For this sheet I ran PBEsol calculations in CP2K on 16 crystals that contain scandium. The table gives the resulting formation energy and band gap. The column of mean atomic mass needs no calculation, since the formula determines it. With PBEsol, calculated band gaps usually come out smaller than measured values.

```
crystal     structure  mean atomic mass (u)  formation energy (eV/atom)  band gap (eV)
ScHfCo4Si4       Cmmm                    57                       -0.79           0.00
Sc2Hf3PC4         R3m                    70                       -0.96           0.00
ScHfB2         Pmc2_1                    61                       -0.66           0.00
Sc2AgAu       Heusler                    99                       -0.60           0.00
Sc2Ge2Te5       P-3m1                    97                       -0.67           0.51
YSc2InN4         P2/m                    44                       -1.45           0.70
ScAlN2           Pmm2                    25                       -1.69           0.73
YScAl2N4           C2                    30                       -1.53           0.84
Mg2ScNbO6      P4/mmm                    28                       -2.49           1.09
ScAl2InN4        P2/m                    34                       -1.06           1.80
ScTaPb2O6        Pmm2                    74                       -2.48           2.49
ScB3N4          P-43m                    17                       -0.82           2.77
Sc2TaNbO8          Cm                    41                       -3.23           3.27
LuSc2AlO6       P-6m2                    39                       -3.34           3.37
YScNb2O8          I-4                    37                       -3.18           3.42
ScGaO3           R-3c                    33                       -2.60           3.80
```

- Crystals with a higher formation energy mostly have a smaller band gap.
- One counterexample is ScB3N4 compared with ScAlN2. Its formation energy is higher (-0.82 eV/atom versus -1.69 eV/atom), while its band gap is larger (2.77 eV versus 0.73 eV).
- The mean band gap is 2.91 eV among the 6 crystals that contain oxygen and 0.73 eV among the others.